Calculated net spin moment per atom and work function of films with (10-10) faces

Listed here are 6 films with (10-10) faces together with their net spin moment per atom and work function, which were computed with LDA using SIESTA 5.4.2. The geometries were taken from an earlier relaxation with PBEsol.

| crystal | crystal structure | film | net moment per atom (μB) | work function (eV) |
|---|---|---|---|---|
| CrTe(10-10) | NiAs type | 3.5 Å | 2.0 | 4.70 |
| FeNi(10-10) | R-3m | 4.3 Å | 1.7 | 4.71 |
| Mn3Sb2P(10-10) | – | 10 Å, P at the surface | 1.5 | 4.84 |
| MnPdTe2(10-10) | P-3m1 | 7.1 Å | 0.9 | 4.90 |
| Fe3Se2S(10-10) | – | 10 Å, S at the surface | 1.1 | 5.23 |
| NiPd(10-10) | P-3m1 | 6.9 Å | 0.5 | 5.31 |

There is a general tendency for the net spin moment per atom to be smaller in crystals whose work function is larger. This is not without exceptions. Fe3Se2S(10-10), whose work function of 5.23 eV is larger than that of MnPdTe2(10-10) (4.90 eV), has a net spin moment per atom of 1.1 μB, which is larger than the 0.9 μB of MnPdTe2(10-10). The work function is largest for NiPd(10-10), at 5.31 eV, and smallest for CrTe(10-10), at 4.70 eV.